## Maximum atomic orbital moments of crystals that contain ruthenium

Calculated with PBEsol+SOC in VASP, the maximum atomic orbital moments of 10 crystals that contain ruthenium are summarized in the following table. Prior to these calculations, all structures were relaxed with PBEsol. From the formula alone, the mean atomic mass is fixed, so it is not a computed result.

| crystal | mean atomic mass (u) | max. orbital moment of an atom (μB) |
|---|---|---|
| CoPdPtRu (Pmmm) | 115.38 | 0.091 |
| Ba2SrRuO6 (R-3) | 55.93 | 0.083 |
| Co6PdRu (Pmm2) | 70.14 | 0.072 |
| AlGaCo2Cu2Ru2 (P4mm) | 67.98 | 0.066 |
| Co3Ni2IrRu2 (Pmmm) | 86.07 | 0.066 |
| AlCoCuRu (P4mm) | 62.63 | 0.066 |
| Ba2SrRuSe6 (R-3) | 93.72 | 0.061 |
| Al8CoNiPt2Ru4 (I4/mmm) | 70.50 | 0.029 |
| MnRu (CsCl type) | 78.00 | 0.029 |
| BaRuO3 (cubic perovskite) | 57.28 | 0.010 |

The maximum atomic orbital moment and the mean atomic mass do not appear to be related in any systematic way here. The maximum atomic orbital moment ranges from 0.010 μB for BaRuO3 to 0.091 μB for CoPdPtRu.